**How crystals that contain zinc compare in degree of spin polarisation near the Fermi level and net spin moment per atom**

None of the numbers below were measured. The degree of spin polarisation near the Fermi level and net spin moment per atom of these 7 crystals that contain zinc were calculated with r2SCAN in GPAW. These calculations start from structures that had already been relaxed with another method, PBE. The average atomic mass comes from the chemical formula rather than from the calculations.

| crystal | structure | degree of spin polarisation (%) | mean atomic mass (u) | net moment per atom (μB) |
|---|---|---|---|---|
| Mn3ZnC | Pm-3m | 2.96 | 48 | 1.85 |
| MnZnAlCu | P4mm | 4.53 | 53 | 0.73 |
| Mn3Zn2Tl | P4/mmm | 43.45 | 83 | 1.93 |
| MnZn | CsCl type | 47.14 | 60 | 1.78 |
| Mn3Zn2Al | P4/mmm | 50.09 | 54 | 1.55 |
| Zn2RhRu | Heusler | 67.77 | 84 | 0.34 |
| Sr2ZnReO6 | Fm-3m | 99.97 | 52 | 0.10 |

- No crystal in the table exceeds the degree of spin polarisation near the Fermi level of Sr2ZnReO6, at 99.97 %, and none falls below that of Mn3ZnC, at 2.96 %.
- A larger net spin moment per atom mostly comes with a lower degree of spin polarisation near the Fermi level.
- The trend does not hold for MnZn and MnZnAlCu. With 1.78 μB against 0.73 μB, MnZn is the one whose net spin moment per atom is larger, but its degree of spin polarisation near the Fermi level is higher (47.14 % against 4.53 %).